# Formation energy and volume per atom of crystals of 5 elements

The table lists the formation energy and volume per atom of 10 crystals of 5 elements, calculated with PET-OMAD-S in UPET 0.3.1. No calculation is needed for the mean atomic mass: the formula gives it.

```
crystal,mean atomic mass (u),formation energy (eV/atom),volume per atom (Å³)
Cu2HgPbSeS3 (P1),88.8,-0.2192,22.4
Zn2Hg2Sb2BrCl (P3m1),111.4,-0.2096,30.0
GaAg2BSe2S2 (C2),64.8,-0.3217,19.7
MgZn3TeSe2S (Pm),67.3,-0.7050,23.8
AlGaInBiSb4 (Aem2),113.4,0.0477,33.5
Zn4Si2GeSnN8 (P1),38.8,-0.5419,11.3
GaGe2Sb3Te4Se4 (Cm),100.5,-0.1064,27.3
Sc2Al2Ga2InN7 (Imm2),35.4,-0.9034,10.2
CuAgHgSnS4 (I-4),77.4,-0.2907,22.3
ZrHfTi2Si2Ge2 (Pm),70.9,-0.8224,16.3
```

Of all entries, AlGaInBiSb4 has the highest formation energy, at 0.0477 eV/atom, while Sc2Al2Ga2InN7 has the lowest, at -0.9034 eV/atom. In most pairs of crystals, the one with the higher mean atomic mass also has the higher formation energy.

Compare ZrHfTi2Si2Ge2 and GaAg2BSe2S2: the mean atomic mass is 70.9 u against 64.8 u, so higher for ZrHfTi2Si2Ge2, but the formation energy of ZrHfTi2Si2Ge2, -0.8224 eV/atom, is lower than the -0.3217 eV/atom of GaAg2BSe2S2. The 3 crystals that contain antimony have a mean formation energy of -0.0894 eV/atom, the others one of -0.5435 eV/atom. Whether every crystal here can be made is not shown by such calculations, and some exist only on paper.